Films that contain germanium: surface energy, ionisation energy and electron affinity

So what's in the table: 21 films that contain germanium, with surface energy, ionisation energy and electron affinity for each, worked out using PBEsol in GPAW 26.7.0.

```
crystal            crystal structure    film  surface energy (J/m²)  ionisation energy (eV)  electron affinity (eV)
GeSnPbC(11-20)                  P3m1   8.1 Å                  0.562                   4.464                   4.077
Si2GeC(11-20)                    R3m   3.5 Å                  0.911                   5.056                   4.217
SiGeAs2O(010)                     Cc  12.7 Å                  0.398                   5.210                   4.377
Si2Ge3C(010)                      Cm   3.6 Å                  0.878                   4.941                   4.208
MgTiAu2Ge2(11-20)                R3m   4.3 Å                  1.201                   4.581                   4.353
Si3Ge2C3(110)                   Fmm2   4.7 Å                  1.373                   4.471                   4.395
GeSnO4(010)                   P2_1/c   9.8 Å                  1.421                   7.700                   6.475
SiGeO4(100)                   Pmn2_1   4.2 Å                  2.390                   7.275                   6.918
GeO2(100)                   P4_2/mnm   8.8 Å                  1.108                   8.444                   6.314
Si3Ge4C(11-20)                  P3m1   3.7 Å                  0.617                   4.827                   4.203
Ge2SnTe3(010)                     Cm   8.5 Å                  0.304                   4.538                   4.048
ZnGeAs2(11-20)                   R3m   4.0 Å                  0.492                   5.368                   4.377
Si6Ge3C(010)                      Cm   3.8 Å                  1.044                   5.121                   4.423
Na2ZnGeO4(110)                C222_1  10.9 Å                  0.461                   5.496                   2.817
HfGeO4(100)                     Cmmm   9.8 Å                  1.128                   7.699                   6.994
Na3AlGeSe(010)                  Ima2  13.8 Å                  0.270                   2.647                   2.166
Sc2GeTe4(100)                  I-4m2   8.8 Å                  0.363                   4.682                   4.212
GeTe(001)                  rock salt  10.7 Å                  0.384                   4.692                   4.191
GeSnSeS(11-20)                   R3m   8.0 Å                  0.277                   4.729                   3.983
MgGeO3(0001)                     R-3  18.3 Å                  1.035                   5.837                   2.019
Ge2SnSe3(010)                     Cm   6.0 Å                  0.414                   4.653                   4.060
```

- In most cases, a crystal with a higher surface energy also has a larger electron affinity.
- It doesn't hold for MgGeO3(0001) compared with Sc2GeTe4(100). Its surface energy is higher (1.035 J/m² against 0.363 J/m²), yet its electron affinity, at 2.019 eV, is smaller than that of Sc2GeTe4(100), at 4.212 eV.
- Compare Si3Ge4C(11-20) with SiGeAs2O(010) as well: Si3Ge4C(11-20) has a higher surface energy, 0.617 J/m² against 0.398 J/m², and still its electron affinity of 4.203 eV is smaller than the 4.377 eV we get for SiGeAs2O(010).
- With surface energy at 1.044 J/m² and 1.035 J/m², Si6Ge3C(010) and MgGeO3(0001) are practically twins there, but not in electron affinity, where they have 4.423 eV and 2.019 eV.
- The highest surface energy in the table belongs to SiGeO4(100), at 2.390 J/m², and the lowest to Na3AlGeSe(010), at 0.270 J/m².
- If you split off the 3 crystals that contain selenium, their average surface energy is 0.320 J/m², compared with 0.893 J/m² for the others.